Calculated ionisation energy and electron affinity for films with (010) faces

The table below covers 7 films with (010) faces. Its columns give the ionisation energy and electron affinity. None of these values was measured. They come from optB86b-vdW calculations in VASP. Before these calculations, the structures had been relaxed with PBE.

| crystal | crystal structure | film | ionisation energy (eV) | electron affinity (eV) |
|---|---|---|---|---|
| HfNbO4(010) | Pmmn | 7.2 Å | 3.59 | 3.444 |
| Ba3Zn2As4(010) | C2/m | 9.0 Å | 3.24 | 3.142 |
| NbAlO4(010) | Cmmm | 6.6 Å | 7.25 | 4.362 |
| SnS(010) | Pnma | 4.0 Å | 5.20 | 3.990 |
| SnPb2S3(010) | P2_1/m | 8.4 Å | 4.80 | 3.465 |
| Ta2O5(010) | Pmmn | 13.1 Å | 5.78 | 4.786 |
| TiSiO4(010) | Pmn2_1 | 9.0 Å | 7.76 | 4.928 |

In most cases a higher ionisation energy goes with a larger electron affinity. Take NbAlO4(010) and Ta2O5(010). The ionisation energy of NbAlO4(010) is higher, 7.25 eV against 5.78 eV. But its electron affinity is smaller, 4.362 eV against 4.786 eV. TiSiO4(010) has the highest ionisation energy in the table, at 7.76 eV. Ba3Zn2As4(010) has the lowest ionisation energy, at 3.24 eV.